Values of minimum direct gap and effective electron mass in crystals that contain lithium

Below are 6 crystals that contain lithium with their minimum direct gap and effective electron mass, each calculated with rSCAN using Quantum ESPRESSO 7.5. The geometries rest on a prior relaxation with r2SCAN, a different method from the one used for the values.

| crystal | minimum direct gap (eV) | electron mass (mₑ) |
|---|---|---|
| Li3P (P6_3/mmc) | 2.5 | 0.304 |
| Li3N (P6_3/mmc) | 2.7 | 0.355 |
| BaLi2O2 (I4_1/amd) | 3.3 | 0.436 |
| LiCl (rock salt) | 7.1 | 0.465 |
| NaLiS2 (P6_3/mmc) | 1.7 | 0.672 |
| NaLiO2 (P6_3/mmc) | 2.8 | 1.182 |

Of all entries, LiCl has the largest minimum direct gap (7.1 eV) and NaLiS2 the smallest minimum direct gap (1.7 eV). In these crystals, the effective electron mass does not follow the minimum direct gap in any clear way.